Calculations with PBE in GPAW give the maximum atomic spin moment and density of states near the Fermi level shown here. The set holds 10 crystals of space group F-43m. The geometry was not relaxed here. That step used PBEsol beforehand. Mean atomic mass needs no calculation. The formula alone gives it.

| crystal | max. spin moment of an atom (μB) | mean atomic mass (u) | DOS within 0.2 eV of the Fermi level (states/eV per atom) |
|---|---|---|---|
| MnAlFePt | 2.9 | 83.2 | 0.56 |
| FeCoNi2 | 2.6 | 58.0 | 1.05 |
| Fe2NiSi | 2.5 | 49.6 | 0.95 |
| MnAlFeCo | 2.3 | 49.2 | 0.98 |
| LaScFe4 | 1.9 | 67.9 | 1.10 |
| CoCuAgSn | 0.7 | 87.3 | 0.67 |
| Co4WMo | 0.4 | 85.9 | 1.66 |
| AlCo4W | 0.3 | 74.4 | 1.32 |
| TaCo4W | 0.1 | 100.1 | 1.61 |
| TaVCo4 | 0.0 | 77.9 | 1.76 |

At the top of the range is MnAlFePt, with the largest maximum atomic spin moment: 2.9 μB. At the bottom is TaVCo4, with 0.0 μB. Crystals with a larger maximum atomic spin moment mostly have a lower density of states near the Fermi level. The trend is not strict. Not every crystal fits. FeCoNi2 has a larger maximum atomic spin moment than CoCuAgSn (2.6 μB against 0.7 μB), but a higher density of states near the Fermi level (1.05 states/eV per atom against 0.67 states/eV per atom).